On the density of states near the Fermi level, outward shift of the neighbours and maximum shift of a host atom of point defects in crystals that contain palladium

Using VASP with PBE, the density of states near the Fermi level, outward shift of the neighbours and maximum shift of a host atom were computed for 7 point defects in crystals that contain palladium. The table below summarises the results.

```json
[
  {"crystal": "Pd2Si", "crystal structure": "P-62m", "defect": "Si vacancy (site 2 of 2), cell of 26 atoms", "DOS within 0.4 eV of the Fermi level (states/eV per atom)": 0.356, "mean outward shift of neighbours (Å)": -0.04, "max. shift of a host atom (Å)": 0.19},
  {"crystal": "ZnPd2", "crystal structure": "Pnma", "defect": "Pd vacancy (site 1 of 2), cell of 23 atoms", "DOS within 0.4 eV of the Fermi level (states/eV per atom)": 0.367, "mean outward shift of neighbours (Å)": -0.04, "max. shift of a host atom (Å)": 0.19},
  {"crystal": "Al2Pd3", "crystal structure": "I4/mmm", "defect": "Al vacancy, cell of 24 atoms", "DOS within 0.4 eV of the Fermi level (states/eV per atom)": 0.383, "mean outward shift of neighbours (Å)": -0.03, "max. shift of a host atom (Å)": 0.06},
  {"crystal": "MnPd", "crystal structure": "CsCl type", "defect": "Mn-on-Pd antisite, cell of 32 atoms", "DOS within 0.4 eV of the Fermi level (states/eV per atom)": 0.662, "mean outward shift of neighbours (Å)": 0.01, "max. shift of a host atom (Å)": 0.05},
  {"crystal": "PdIr2", "crystal structure": "I4/mmm", "defect": "Ir-on-Pd antisite, cell of 27 atoms", "DOS within 0.4 eV of the Fermi level (states/eV per atom)": 1.231, "mean outward shift of neighbours (Å)": -0.02, "max. shift of a host atom (Å)": 0.03},
  {"crystal": "CoPd3", "crystal structure": "Cu3Au type", "defect": "Pd-on-Co antisite, cell of 32 atoms", "DOS within 0.4 eV of the Fermi level (states/eV per atom)": 1.411, "mean outward shift of neighbours (Å)": 0.04, "max. shift of a host atom (Å)": 0.04},
  {"crystal": "NiPd", "crystal structure": "R-3m", "defect": "Ni-on-Pd antisite, cell of 32 atoms", "DOS within 0.4 eV of the Fermi level (states/eV per atom)": 1.504, "mean outward shift of neighbours (Å)": -0.04, "max. shift of a host atom (Å)": 0.06}
]
```

- A lower density of states near the Fermi level was usually found in the crystals whose maximum shift of a host atom was larger.
- Compared with the Ir-on-Pd antisite in PdIr2, the Ni-on-Pd antisite in NiPd had a larger maximum shift of a host atom, 0.06 Å against 0.03 Å, and yet a higher density of states near the Fermi level, 1.504 states/eV per atom against 1.231 states/eV per atom, contrary to the tendency.
- The density of states near the Fermi level ranged from 0.356 states/eV per atom for the Si vacancy in Pd2Si to 1.504 states/eV per atom for the Ni-on-Pd antisite in NiPd.